Computed effective electron mass, band gap, mean nearest-neighbour distance and effective hole mass of crystals of space group P31m

We calculate the effective electron mass, band gap, mean nearest-neighbour distance and effective hole mass of 12 crystals of space group P31m with LDA in CP2K and collect the values in the table below. Band gaps calculated with LDA are usually smaller than measured ones.

```
crystal	electron mass (mₑ)	band gap (eV)	mean nearest-neighbour distance (Å)	hole mass (mₑ)
Sc5AlN6	0.40	0.5	2.03	0.4
Si5GeSn3C9	0.29	0.9	1.91	0.5
Al5GaN6	0.32	4.1	1.88	0.7
Al2InB3N6	0.61	3.2	1.65	0.9
Al2GaB3N6	0.69	4.0	1.63	0.9
AlGa5N6	0.21	2.4	1.91	0.5
Mg6TeSe5	0.17	2.2	2.58	0.5
Si5GeC6	0.34	2.3	1.87	0.7
Al3GaIn2N6	0.20	1.6	1.92	0.5
Al6As3P2N	0.18	0.8	2.18	0.3
AlGa5As6	0.05	0.6	2.43	0.1
Al3Ga2InP6	0.30	1.4	2.36	0.3
```

Of all entries, Mg6TeSe5 reaches the largest mean nearest-neighbour distance (2.58 Å), while Al2GaB3N6 stays at the smallest (1.63 Å). Crystals with a larger effective hole mass mostly have a smaller mean nearest-neighbour distance. Mg6TeSe5 breaks the pattern relative to Al6As3P2N. Its effective hole mass is larger (0.5 mₑ against 0.3 mₑ), and still its mean nearest-neighbour distance is larger (2.58 Å against 2.18 Å).